For 11 point defects in crystals that contain tin, the maximum atomic spin moment, defect formation energy and maximum gap near the Fermi level given below were calculated at the PBE level using Quantum ESPRESSO.

```
crystal     crystal structure                                      defect  max. spin moment of an atom (μB)  defect formation energy (eV)  max. gap near the Fermi level (eV)
Zn2GeSnO6                  R3         Zn-on-Sn antisite, cell of 40 atoms                              0.17                           3.5                                1.30
ZnSnO3                    R-3                Zn vacancy, cell of 39 atoms                              0.17                           5.9                                1.47
Tl2SnAs2S6                P-3          S-on-Tl antisite, cell of 33 atoms                              0.20                           1.9                                0.30
Ba2ZrSnO6              P4/mmm                Zr vacancy, cell of 39 atoms                              0.41                          15.6                                3.04
Mg2GeSnO6                  R3                Ge vacancy, cell of 39 atoms                              0.52                          10.7                                2.06
Si3GeSn2N8                 Pm  Sn vacancy (site 2 of 2), cell of 27 atoms                              0.55                           7.2                                0.72
HfSn3O8                  Pmmm  Sn vacancy (site 3 of 3), cell of 23 atoms                              0.56                          11.5                                1.43
TiSn3O8                  C222            F interstitial, cell of 37 atoms                              0.57                           0.3                                1.56
SnO2                 I4_1/amd                Sn vacancy, cell of 29 atoms                              0.59                           6.8                                1.13
HfSnO4                   Cmmm                Hf vacancy, cell of 23 atoms                              0.63                          16.9                                2.32
MnSnO3                    R-3         Mn-on-Sn antisite, cell of 40 atoms                              4.05                          -0.3                                0.32
```

Comparing maximum gap near the Fermi level with maximum atomic spin moment across the table reveals no clear trend. Defect energies are stated for neutral defects, with atoms exchanged with the pure elements.